The table lists the refractive index at 589 nm, onset of strong absorption and median optical transition energy of 7 crystals of two elements, calculated with r2SCAN+rVV10 (shifted to the HSE06 gap) in VASP 6.6.1. Unlike the other columns, the mean atomic mass was not calculated but taken from the formula.

| crystal | mean atomic mass (u) | refractive index at 589 nm | onset of absorption above 10 per μm (eV) | median optical transition energy (eV) |
|---|---|---|---|---|
| GeH4 (P2_12_12_1) | 15.33 | 1.7 | 7.638 | 9.6 |
| Ge2O3 (R-3) | 38.65 | 2.0 | 4.635 | 9.1 |
| Sn2O3 (R-3) | 57.08 | 2.2 | 3.717 | 7.1 |
| MoO3 (P2_1/m) | 35.99 | 2.4 | 4.329 | 7.1 |
| WSe2 (P6_3/mmc) | 113.93 | 4.2 | 2.211 | 4.9 |
| PbS (Cmcm) | 119.63 | 4.3 | 2.249 | 3.9 |
| SnSe (Pnma) | 98.84 | 5.0 | 1.779 | 3.4 |

On the whole, the refractive index at 589 nm and the median optical transition energy move in opposite directions, with a higher refractive index at 589 nm mostly matching a lower median optical transition energy.